Films with (110) faces that contain selenium: band gap and electron affinity

For each of 10 films with (110) faces that contain selenium, the file records the band gap and electron affinity as calculated with PBEsol using GPAW.

```
crystal            crystal structure                     film  band gap (eV)  electron affinity (eV)
TiSnSe4(110)                    Imma                   10.4 Å            0.5                    5.27
CdSe(110)                zinc blende                   17.2 Å            1.0                    4.69
GaInTl2Se4(110)                 P2/m                   13.6 Å            1.1                    3.61
GeSe2(110)                     I-42d                   14.3 Å            1.4                    4.74
Cd2SeS(110)                        –    9 Å, S at the surface            1.4                    4.49
Mg5Zn5Te6Se4(110)                  –  11 Å, Se at the surface            1.7                    3.83
CaSe(110)                  rock salt                    8.3 Å            2.0                    2.52
LiInSe2(110)                   I-42d                    4.2 Å            2.3                    3.70
NaLiAl2Se4(110)               C222_1                   13.2 Å            2.4                    3.10
BeSe(110)                zinc blende                    3.6 Å            3.3                    2.98
```

Of the crystals listed, CaSe(110) has the smallest electron affinity (2.52 eV) and TiSnSe4(110) the largest (5.27 eV). In most cases, the entries with a larger electron affinity are those with a smaller band gap. One counter-example is Mg5Zn5Te6Se4(110), whose electron affinity of 3.83 eV is larger than the 3.61 eV of GaInTl2Se4(110). Even so, its band gap is larger, at 1.7 eV compared with 1.1 eV.